## Electron affinity and minimum direct gap for a set of films with (110) faces

Below are 10 films with (110) faces. Their electron affinity and minimum direct gap come from HSE06 calculations run in VASP 6.6.1. All structures used here come from an earlier relaxation with PBEsol.

```
crystal,crystal structure,film,electron affinity (eV),minimum direct gap (eV)
LuNiSb(110),half-Heusler,4.4 Å,3.0,0.625
InAs(110),–,"13 Å, As at the surface",4.0,1.213
InSb(110),zinc blende,11.5 Å,3.7,1.270
CaH2(110),fluorite,22.8 Å,1.8,1.291
CdO(110),zinc blende,10.8 Å,5.1,1.496
SiGe(110),zinc blende,"9.8 Å, H-capped",3.2,1.726
SiC(110),zinc blende,"15.4 Å, H-capped",3.1,2.628
La2YCu3O6(110),C2/m,7.2 Å,1.3,3.676
CdCN2(110),I-42d,13.8 Å,3.3,3.937
BN(110),zinc blende,8.9 Å,3.8,4.184
```

The electron affinities do not follow the minimum direct gaps in any clear way in these data. With a minimum direct gap of 1.270 eV for InSb(110) and 1.291 eV for CaH2(110), the two are close in minimum direct gap. Their electron affinities, 3.7 eV and 1.8 eV, are not.